Here are 8 crystals of three elements. The columns show Fermi velocity, density and volume per atom. These are calculated values. The method is r2SCAN+rVV10, and the program is VASP.

| crystal | mean Fermi velocity (×10⁵ m/s) | density (g/cm³) | volume per atom (Å³) |
|---|---|---|---|
| Cd2TeSe (P4/mmm) | 4.501 | 7.1 | 25.31 |
| ZrSiGe2 (P-4m2) | 3.336 | 4.4 | 24.95 |
| GeTeSe (P3m1) | 8.981 | 6.4 | 24.10 |
| TaInS2 (P-6m2) | 5.349 | 7.2 | 20.61 |
| CuAg2Sn (Heusler) | 12.184 | 9.6 | 17.21 |
| Li2InPd (F-43m) | 9.323 | 6.1 | 15.93 |
| Li2AuPd (Heusler) | 11.082 | 9.8 | 13.41 |
| HfNbC2 (P4/mmm) | 7.589 | 10.4 | 11.75 |

The volume per atom tends to go against the density. Crystals whose density is higher mostly have a volume per atom that is smaller. Cd2TeSe and Li2InPd break this trend. Cd2TeSe has the higher density of the two, 7.1 g/cm³ against 6.1 g/cm³. Yet its volume per atom is larger: 25.31 Å³ against 15.93 Å³.

Cd2TeSe is the denser crystal, although its atoms have more room. The mean atomic mass settles it. It is 108 u for Cd2TeSe and 59 u for Li2InPd. Density equals mean atomic mass over volume per atom. The larger mass outweighs the larger volume. The top value of the volume per atom belongs to Cd2TeSe: 25.31 Å³. The bottom value belongs to HfNbC2: 11.75 Å³.